Point defects in crystals that contain aluminium: distance to the site's neighbours and change in volume per atom

The table below lists the distance to the site's neighbours and change in volume per atom of 10 point defects in crystals that contain aluminium, as calculated with PET-OMat-S in UPET.

```
crystal,crystal structure,defect,mean distance to neighbours (Å),change in volume (%)
AlCuO2,P6_3/mmc,12.5% Pb,2.2004,7.7
AlGaCu2S4,I-42m,25% Zn,2.3603,3.6
Al2Ga3N5,Cm,"Sn-doped, cell of 30 atoms",2.0697,2.6
Al2Ni3Ag3,Pmm2,12.5% Cd,2.7448,1.4
Ti4AlN3,P6_3/mmc,25% In,3.0050,1.3
ScAl5N6,R32,8.33% C,2.0381,1.2
AlNi3,Cu3Au type,"Cu-doped, cell of 32 atoms",2.5282,0.3
LaAlO3,R-3c,"Si-doped, cell of 40 atoms",1.8201,-1.2
MgAl2Ir,Heusler,"Ni-doped, cell of 32 atoms",2.5317,-1.4
Al4As3P,Amm2,16.7% C,2.0323,-8.0
```

The smallest change in volume per atom is obtained for Al4As3P with 16.7% C, with -8.0 %, and the largest for AlCuO2 with 12.5% Pb, with 7.7 %. In this set of crystals, the change in volume per atom shows no clear dependence on the distance to the site's neighbours. ScAl5N6 with 8.33% C and Al4As3P with 16.7% C have nearly the same distance to the site's neighbours (2.0381 Å and 2.0323 Å), but clearly different values of the change in volume per atom (1.2 % and -8.0 %).